## Substitution energy and density of states near the Fermi level in point defects in crystals that contain iron

I calculated the substitution energy and density of states near the Fermi level of 6 point defects in crystals that contain iron with r2SCAN in GPAW, and the table below lists the results.

\begin{tabular}{lrrrr}
\hline
crystal & crystal structure & defect & substitution energy (eV) & DOS within 0.4 eV of the Fermi level (states/eV per atom) \\
\hline
Zr6FeTe2 & P-62m & Br-doped, cell of 27 atoms & 1.44 & 0.792 \\
Fe & bcc & Ag-doped, cell of 32 atoms & 1.21 & 0.683 \\
FeGe & P2\_13 & Sb-doped, cell of 32 atoms & 1.00 & 0.632 \\
BaAl9Fe2 & P6/mmm & Ni-doped, cell of 24 atoms & -1.39 & 0.418 \\
FePdSi4 & R-3m & Ni-doped, cell of 24 atoms & -0.23 & 0.415 \\
Fe3O4 & Fd-3m & Cu-doped, cell of 28 atoms & 1.58 & 0.336 \\
\hline
\end{tabular}

The highest density of states near the Fermi level here belongs to Br-doped Zr6FeTe2, at 0.792 states/eV per atom. At the other end is Cu-doped Fe3O4, with 0.336 states/eV per atom. The density of states near the Fermi level and the substitution energy appear unrelated here. All defects here are neutral. Their energies refer to exchanging atoms with the pure elements.